**Band gaps of crystals that contain sulfur from calculation**

The table lists the band gaps of 7 crystals that contain sulfur, calculated with RPBE in GPAW. Structural relaxation had been carried out with r2SCAN before the present calculations. The mean atomic mass follows from the formula alone and does not depend on the calculations.

| crystal | structure | band gap (eV) | mean atomic mass (u) |
|---|---|---|---|
| Li2S | antifluorite | 4.464 | 15.3 |
| SiGeS4O12 | P-1 | 4.076 | 23.4 |
| GeS2O6 | P2_1/c | 3.376 | 25.9 |
| CsLuS2 | R-3m | 2.210 | 93.0 |
| LuVS4 | I4_1/amd | 0.643 | 59.0 |
| InS | zinc blende | 0.000 | 73.4 |
| YScV2Si4S4 | I4mm | 0.000 | 39.7 |

A higher mean atomic mass is, in most cases, accompanied by a smaller band gap. Compared with YScV2Si4S4, CsLuS2 has a higher mean atomic mass (93.0 u against 39.7 u) but a larger band gap (2.210 eV against 0.000 eV), contrary to the trend. RPBE usually gives band gaps smaller than measured values.